### Calculated longitudinal speed of sound, minimum optical phonon frequency and maximum zone-centre phonon frequency without LO shift for crystals of four elements

The table below lists the longitudinal speed of sound, minimum optical phonon frequency and maximum zone-centre phonon frequency without LO shift of 7 crystals of four elements, all calculated with PET-OMat-S in UPET.

| crystal | longitudinal speed of sound (km/s) | min. optical phonon at Γ (cm⁻¹) | max. phonon at Γ, no LO shift (cm⁻¹) |
|---|---|---|---|
| AlBAsN (P3m1) | 8.0 | 137.9 | 811.65 |
| YRh2ReSi2 (Cmmm) | 5.8 | 68.8 | 436.90 |
| CoPtRu2Si8 (P2/m) | 5.7 | 49.4 | 368.99 |
| NaLiAu2Ge2 (Imm2) | 3.1 | 41.7 | 235.03 |
| CuAuPt4Sn2 (Amm2) | 3.5 | 35.7 | 172.36 |
| NaAl2AgTe4 (I-4) | 3.2 | 27.8 | 307.29 |
| NiAgAsCl (R3m) | 3.6 | 25.3 | 247.23 |

The maximum zone-centre phonon frequency without LO shift and the longitudinal speed of sound are broadly linked, in that crystals with a higher maximum zone-centre phonon frequency without LO shift mostly show a higher longitudinal speed of sound. The tendency does not hold everywhere. Compared with CuAuPt4Sn2, NaLiAu2Ge2 has a higher maximum zone-centre phonon frequency without LO shift (235.03 cm⁻¹ against 172.36 cm⁻¹) but a lower longitudinal speed of sound (3.1 km/s against 3.5 km/s). The longitudinal speed of sound ranges from 3.1 km/s for NaLiAu2Ge2 up to 8.0 km/s for AlBAsN.